## Density and transverse speed of sound in a set of crystals that contain arsenic

The following table gives the density and transverse speed of sound for 9 crystals that contain arsenic. The values are results of PET-OMAD-S calculations run in UPET. The mean atomic mass in the table is not a calculated result but follows directly from the chemical formula.

```
crystal        structure  density (g/cm³)  transverse speed of sound (km/s)  mean atomic mass (u)
Al4SbAs2P          P-42m            3.598                              3.12                 51.31
Al2InBi2As            Cm            6.046                              1.83                110.28
Ga6Sb2AsP3            C2            4.974                              2.73                 69.14
In3AsP2           Cmc2_1            5.062                              2.35                 80.22
Al4As3P             Pmm2            3.394                              3.31                 45.46
Ga3AlAs4             R3m            4.885                              2.75                 66.98
AlGaIn2AsP3           Cm            4.395                              2.75                 61.77
Al2GaIn3As3P3         Cm            4.517                              2.68                 65.49
K3Cu3As2            R-3m            4.016                              1.84                 57.22
```

The transverse speed of sound and the density show a broad tendency to run in opposite directions. Crystals with a higher transverse speed of sound mostly have a lower density. Against this tendency, Ga6Sb2AsP3 has a higher transverse speed of sound than K3Cu3As2 (2.73 km/s and 1.84 km/s) but a higher density (4.974 g/cm³ and 4.016 g/cm³). The crystals Al2InBi2As and K3Cu3As2 have nearly the same transverse speed of sound (1.83 km/s and 1.84 km/s) but clearly different values of density (6.046 g/cm³ and 4.016 g/cm³).